Crystals that contain lanthanum, calculated volume per atom and product of resistivity and mean free path

Each row gives volume per atom and product of resistivity and mean free path for one of 9 crystals that contain lanthanum. The numbers were calculated with PBE, using VASP.

```
crystal             volume per atom (Å³)  resistivity × mean free path (×10⁻¹⁶ Ω m²)
Ca3La (Cu3Au type)                  41.4                                        15.0
La2ZnHg (Heusler)                   28.5                                        12.6
LaGa2 (P6/mmm)                      24.1                                        17.5
LaAl4 (I4/mmm)                      21.3                                        12.8
LaNi2Sn2 (I4/mmm)                   21.2                                        12.4
LaRu2Ge2 (I4/mmm)                   19.1                                        17.0
LaFe2Ge2 (I4/mmm)                   17.4                                        16.3
LaCu2Si2 (I4/mmm)                   17.2                                        15.8
LaNi2Si2 (I4/mmm)                   16.4                                        11.5
```

The product of resistivity and mean free path ranges from 11.5 ×10⁻¹⁶ Ω m² for LaNi2Si2 to 17.5 ×10⁻¹⁶ Ω m² for LaGa2. We see no clear pattern between product of resistivity and mean free path and volume per atom in this set.